Point defects in crystals that contain selenium and their change in volume per atom and distance to the site's neighbours

We report the change in volume per atom and distance to the site's neighbours of 10 point defects in crystals that contain selenium. The values were obtained from PBE calculations in the unnamed code.

```
crystal      crystal structure                                         defect  change in volume (%)  mean distance to neighbours (Å)
Cd6TeSe5                  P3m1                     In-doped, cell of 36 atoms                   1.0                           2.7558
Mg2Hg2TeSe3               P3m1                     Bi-doped, cell of 32 atoms                   0.6                           2.8644
SnPb3Te3Se              P4/mmm                     In-doped, cell of 32 atoms                  -0.6                           3.1942
Sn4Te2SeS5                  Cm                                        16.7% I                   0.7                           3.2143
Ge4SeS3                     Cm                     In-doped, cell of 32 atoms                   1.3                           2.8895
MgCd2SeS2                 P3m1                                        6.25% P                   0.1                           2.5448
ZnIn2Se4                   I-4  25% Hf, −1% biaxial strain in the (001) plane                   2.8                           2.5514
HfPtSe2S2                 Imm2                     Bi-doped, cell of 24 atoms                   3.9                           2.8119
Cu2Se                     Cmcm                                       12.5% As                  -0.3                           2.3518
GaAgSe2                  I-42d                     Sb-doped, cell of 40 atoms                   1.0                           2.6689
```

Of all crystals listed, Sn4Te2SeS5 with 16.7% I has the largest distance to the site's neighbours (3.2143 Å), while Cu2Se with 12.5% As has the smallest distance to the site's neighbours (2.3518 Å). The data give no clear sign that the change in volume per atom depends on the distance to the site's neighbours. The 4 crystals that contain tellurium have a mean distance to the site's neighbours of 3.0072 Å, compared with 2.6364 Å for the others. MgCd2SeS2 with 6.25% P and ZnIn2Se4 with 25% Hf have nearly the same distance to the site's neighbours, 2.5448 Å and 2.5514 Å, but their change in volume per atom differs clearly, 0.1 % against 2.8 %.